**Computed values of minimum direct gap, formation energy and volume per atom for crystals that contain arsenic**

This table presents the minimum direct gap, formation energy and volume per atom of 7 crystals that contain arsenic. The values were computed with vdW-DF3-opt1 using Quantum ESPRESSO 7.5. The mean atomic mass is obtained from the formula, not from the computational results.

| crystal | structure | minimum direct gap (eV) | formation energy (eV/atom) | volume per atom (Å³) | mean atomic mass (u) |
|---|---|---|---|---|---|
| CaMg2AsP | P3m1 | 2.018 | −1.02 | 22.0 | 39 |
| AlAs | wurtzite | 1.712 | −0.50 | 23.0 | 51 |
| AsTeI | P3m1 | 1.046 | −0.29 | 31.3 | 110 |
| SrMg2AsP | P3m1 | 1.893 | −1.03 | 23.7 | 48 |
| GaAlAs2 | I-42d | 1.025 | −0.40 | 23.0 | 62 |
| BaMg2AsP | P3m1 | 1.688 | −1.01 | 25.6 | 58 |
| AlAs | zinc blende | 1.819 | −0.51 | 23.0 | 51 |

A larger minimum direct gap is usually accompanied by a lower mean atomic mass in this table. An exception is AsTeI compared with GaAlAs2. Its minimum direct gap is larger: 1.046 eV versus 1.025 eV. Its mean atomic mass is higher: 110 u versus 62 u. Averaged over the 3 crystals that contain phosphorus, the minimum direct gap is 1.866 eV. For the remaining crystals the average is 1.401 eV.